## Calculated distance to the site's neighbours, change in volume per atom and substitution energy of point defects in crystals that contain aluminium

This table holds the distance to the site's neighbours, change in volume per atom and substitution energy for 12 point defects in crystals that contain aluminium. None of it is measured: the numbers were computed with PET-MAD-S 1.6, using UPET.

```json
[
  {"crystal": "TiAl", "crystal structure": "P4/mmm", "defect": "Si-doped, cell of 32 atoms", "mean distance to neighbours (Å)": 2.807, "change in volume (%)": -0.769, "substitution energy (eV)": -0.33},
  {"crystal": "Zr5Al2C3", "crystal structure": "R-3m", "defect": "N-doped, cell of 30 atoms", "mean distance to neighbours (Å)": 2.317, "change in volume (%)": -0.699, "substitution energy (eV)": -2.05},
  {"crystal": "Al2SbAs", "crystal structure": "R3m", "defect": "Zn-doped, cell of 28 atoms", "mean distance to neighbours (Å)": 2.554, "change in volume (%)": -0.327, "substitution energy (eV)": 0.55},
  {"crystal": "Al2GaN3", "crystal structure": "P6_3mc", "defect": "Ge-doped, cell of 48 atoms", "mean distance to neighbours (Å)": 1.879, "change in volume (%)": -0.198, "substitution energy (eV)": 0.54},
  {"crystal": "TiAl2", "crystal structure": "Cmmm", "defect": "Nb-doped, cell of 36 atoms", "mean distance to neighbours (Å)": 2.835, "change in volume (%)": 0.089, "substitution energy (eV)": 0.19},
  {"crystal": "ScAl2", "crystal structure": "cubic Laves", "defect": "Mg-doped, cell of 24 atoms", "mean distance to neighbours (Å)": 3.168, "change in volume (%)": 0.123, "substitution energy (eV)": 1.36},
  {"crystal": "AlPt3", "crystal structure": "Cu3Au type", "defect": "Ge-doped, cell of 32 atoms", "mean distance to neighbours (Å)": 2.771, "change in volume (%)": 0.226, "substitution energy (eV)": 1.94},
  {"crystal": "Sc2AlSi2", "crystal structure": "P4/mbm", "defect": "Cd-doped, cell of 30 atoms", "mean distance to neighbours (Å)": 2.666, "change in volume (%)": 1.036, "substitution energy (eV)": 0.53},
  {"crystal": "Al4Ga2As5P", "crystal structure": "Cm", "defect": "Sn-doped, cell of 36 atoms", "mean distance to neighbours (Å)": 2.575, "change in volume (%)": 1.599, "substitution energy (eV)": 2.67},
  {"crystal": "TiAl6Pt2", "crystal structure": "I4/mmm", "defect": "Pb-doped, cell of 36 atoms", "mean distance to neighbours (Å)": 2.679, "change in volume (%)": 1.908, "substitution energy (eV)": 2.07},
  {"crystal": "TiTaAl8", "crystal structure": "P2/m", "defect": "Pb-doped, cell of 40 atoms", "mean distance to neighbours (Å)": 2.964, "change in volume (%)": 2.038, "substitution energy (eV)": 1.60},
  {"crystal": "AlGa5As2P4", "crystal structure": "P3m1", "defect": "Pb-doped, cell of 36 atoms", "mean distance to neighbours (Å)": 2.655, "change in volume (%)": 2.189, "substitution energy (eV)": 1.58}
]
```

If you sort by change in volume per atom, you will see the substitution energy climb along with it for most of the crystals, though not for every one. For Pb-doped AlGa5As2P4 and Sn-doped Al4Ga2As5P the rule breaks down. The change in volume per atom is 2.189 % for Pb-doped AlGa5As2P4 and 1.599 % for Sn-doped Al4Ga2As5P, while the substitution energy is 1.58 eV for Pb-doped AlGa5As2P4 and 2.67 eV for Sn-doped Al4Ga2As5P, so the substitution energy of Pb-doped AlGa5As2P4 is lower. The largest change in volume per atom belongs to Pb-doped AlGa5As2P4, with 2.189 %, and the smallest change in volume per atom to Si-doped TiAl, with -0.769 %.